### Mean nearest-neighbour distance and bulk modulus of crystals of space group C2/m that contain nitrogen

For 13 crystals of space group C2/m that contain nitrogen, the mean nearest-neighbour distance and bulk modulus are given in the following table. The values were obtained from calculations with SevenNet-l3i5 in SevenNet.

| crystal | mean nearest-neighbour distance (Å) | bulk modulus (GPa) |
|---|---|---|
| YScN2 | 2.315 | 174.39 |
| Ti7NbN8 | 2.114 | 298.41 |
| YSc4AlN6 | 2.209 | 189.86 |
| Sc6AlN7 | 2.183 | 203.73 |
| Zr7NbN8 | 2.275 | 251.06 |
| HfWMo2N4 | 2.158 | 246.77 |
| Sr2HfTiN4 | 2.305 | 137.87 |
| Hf7NbN8 | 2.230 | 272.11 |
| Sc3In2N5 | 2.283 | 181.04 |
| Sc5In2N7 | 2.261 | 187.30 |
| HfTiN2 | 2.181 | 274.77 |
| Sc3AlN4 | 2.170 | 205.30 |
| Y6AlN7 | 2.319 | 156.29 |

A higher bulk modulus mostly goes with a smaller mean nearest-neighbour distance in this table, but not in every case. Not all crystals follow the trend, as Zr7NbN8 and YSc4AlN6 show. The bulk modulus is higher for Zr7NbN8 (251.06 GPa versus 189.86 GPa), but the mean nearest-neighbour distance of Zr7NbN8, 2.275 Å, is larger than that of YSc4AlN6, 2.209 Å. The series Ti7NbN8 298.41 GPa, Zr7NbN8 251.06 GPa, Hf7NbN8 272.11 GPa shows that moving one element down its group of the periodic table does not always shift the bulk modulus the same way.

Calculations of this kind do not show whether all of these crystals can be made. Some of them exist only on paper.